Calculations with PBE, performed in VASP, provide the ionisation energy and minimum direct gap of the 13 films that contain silicon tabulated below. The geometries were not optimized with the present method. They had been relaxed with PBEsol in advance.

```
crystal          crystal structure              film  ionisation energy (eV)  minimum direct gap (eV)
HfSiO4(110)               I4_1/amd             4.7 Å                   7.831                    4.036
SiO2(0001)                  P3_121            10.9 Å                   8.357                    3.739
LaTaSi2O8(100)               I-4m2            10.3 Å                   6.957                    3.134
Si2CN4(010)                 P2_1/m             5.5 Å                   6.004                    2.424
SrSiN2(010)                 P2_1/c            10.9 Å                   3.609                    2.163
Si2GeSn(11-20)                P3m1   6.1 Å, H-capped                   5.045                    2.128
SiGe2Sn(11-20)                 R3m   4.1 Å, H-capped                   4.948                    2.006
ZnSiN2(11-20)                  R3m             6.1 Å                   5.615                    1.510
SiGe(110)              zinc blende   7.8 Å, H-capped                   4.561                    1.227
ZnSiP2(11-20)                  R3m             7.6 Å                   5.308                    0.874
SrAl2Si2(11-20)              P-3m1             8.4 Å                   3.646                    0.798
Si2Sn(101)                I4_1/amd  12.0 Å, H-capped                   4.352                    0.621
Si3Sn(010)                    Fmm2  19.2 Å, H-capped                   4.286                    0.504
```

Of all crystals listed, HfSiO4(110) shows the largest minimum direct gap (4.036 eV). At the other end of the range stands Si3Sn(010), with 0.504 eV. In general, the ionisation energy is higher where the minimum direct gap is larger. The trend does not hold for all pairs. The minimum direct gap of SrSiN2(010) is larger than that of ZnSiP2(11-20) (2.163 eV against 0.874 eV), but its ionisation energy is lower (3.609 eV against 5.308 eV). Taken as a group, the 3 crystals that contain oxygen have a mean minimum direct gap of 3.636 eV, against 1.425 eV for the rest of the table.